### Crystals of space group Imm2: Young's modulus, bulk modulus and minimum optical phonon frequency

Below are 10 crystals of space group Imm2 with their Young's modulus, bulk modulus and minimum optical phonon frequency. The values come from calculations with GFN1-xTB, run in tblite 0.8.0.

\begin{tabular}{lrrr}
\hline
crystal & Young's modulus (GPa) & bulk modulus (GPa) & min. optical phonon at Γ (cm⁻¹) \\
\hline
In7As2P5 & 58.93 & 63.0 & 21 \\
Si3GeSn2 & 66.16 & 73.0 & 10 \\
AlGa2As3 & 73.38 & 58.7 & 60 \\
Ga5As4N & 83.11 & 61.2 & 53 \\
Si3Ge2Sn & 83.19 & 74.8 & 42 \\
Al3In2P5 & 83.57 & 69.5 & 57 \\
Si4GeSn & 87.14 & 78.3 & 52 \\
SiC & 259.40 & 186.9 & 294 \\
B5SbAs2P2 & 279.89 & 151.6 & 90 \\
B5As2N3 & 459.65 & 242.1 & 186 \\
\hline
\end{tabular}

The bulk modulus is highest for B5As2N3 (242.1 GPa) and lowest for AlGa2As3 (58.7 GPa). The Young's modulus and the bulk modulus tend to rise together. A higher Young's modulus mostly goes with a higher bulk modulus. The tendency does not hold for AlGa2As3 and In7As2P5. The Young's modulus of AlGa2As3 is higher (73.38 GPa, against 58.93 GPa for In7As2P5). Its bulk modulus is lower (58.7 GPa, against 63.0 GPa).